## Density of states near the Fermi level and lattice parameter a of crystals with the zinc-blende structure

This entry recorded the density of states near the Fermi level and lattice parameter a of 18 crystals with the zinc-blende structure. All values were calculated at the r2SCAN level with GPAW 26.7.0.

| crystal | DOS within 0.2 eV of the Fermi level (states/eV per atom) | a (Å) |
|---|---|---|
| RbO | 4.891 | 6.30 |
| NbS | 1.187 | 5.47 |
| TaAs | 1.142 | 5.76 |
| TaSn | 0.946 | 6.28 |
| PtS | 0.859 | 5.37 |
| NiSb | 0.793 | 5.65 |
| PdTe | 0.787 | 5.98 |
| CoN | 0.723 | 4.22 |
| PdSb | 0.703 | 5.96 |
| TaGe | 0.700 | 5.82 |
| AsTe | 0.692 | 6.57 |
| YTe | 0.610 | 6.84 |
| GaSi | 0.572 | 5.64 |
| WC | 0.502 | 4.67 |
| PtGe | 0.409 | 5.56 |
| RhGe | 0.368 | 5.45 |
| GaBi | 0.054 | 6.34 |
| GeSn | 0.013 | 6.12 |

Between the lattice parameter a and the density of states near the Fermi level, the table revealed no consistent tendency. The density of states near the Fermi level ranged from 0.013 states/eV per atom for GeSn to 4.891 states/eV per atom for RbO.